### Elastic constant C33, shear modulus and bulk modulus of crystals that contain phosphorus

We start from a table of 7 crystals that contain phosphorus. The columns give the elastic constant C33, shear modulus and bulk modulus, which were obtained from SevenNet-0 calculations run in SevenNet.

| crystal | structure | C33 (GPa) | shear modulus (GPa) | bulk modulus (GPa) |
|---|---|---|---|---|
| Ga3SbP2 | P3m1 | 105 | 22.24 | 58.2 |
| Al7Sb2As2P3 | R3m | 112 | 25.47 | 66.3 |
| Al7Sb2P5 | R3m | 121 | 27.74 | 71.6 |
| Ga6AsP5 | R3 | 127 | 30.61 | 71.9 |
| AlP | wurtzite | 150 | 31.83 | 86.1 |
| GaBP2 | R3m | 186 | 38.17 | 100.8 |
| Hf2Ru2AsP | P-6 | 230 | 39.25 | 200.1 |

The shear modulus ranges from 22.24 GPa for Ga3SbP2 up to 39.25 GPa for Hf2Ru2AsP. Sorted by shear modulus, the crystals stand in the same order as sorted by elastic constant C33, with no exceptions. Among the crystals, 3 contain antimony. Their shear modulus averages 25.15 GPa, and that of the other crystals averages 34.97 GPa.